**Crystals with the fcc structure, with density of states near the Fermi level and Fermi velocity**

The table lists density of states near the Fermi level and Fermi velocity for 7 crystals with the fcc structure. All values were calculated with LDA in Elk. The crystal structures had been relaxed with a different method, r2SCAN, before these calculations.

| crystal | DOS within 0.2 eV of the Fermi level (states/eV per atom) | mean Fermi velocity (×10⁵ m/s) |
|---|---|---|
| Al | 0.387 | 15.030 |
| Ag | 0.270 | 14.017 |
| Au | 0.292 | 13.132 |
| Ir | 0.918 | 7.885 |
| Rh | 1.327 | 6.058 |
| Pt | 1.845 | 4.204 |
| Pd | 2.202 | 2.909 |

A tendency is seen: as the density of states near the Fermi level rises, the Fermi velocity mostly falls. The trend is not followed by Al and Ag. The density of states near the Fermi level of Al is higher (0.387 states/eV per atom, against 0.270 states/eV per atom for Ag), while the Fermi velocity of Al, at 15.030 ×10⁵ m/s, is higher than the 14.017 ×10⁵ m/s of Ag. Of all entries, Pd has the highest density of states near the Fermi level (2.202 states/eV per atom) and Ag the lowest (0.270 states/eV per atom).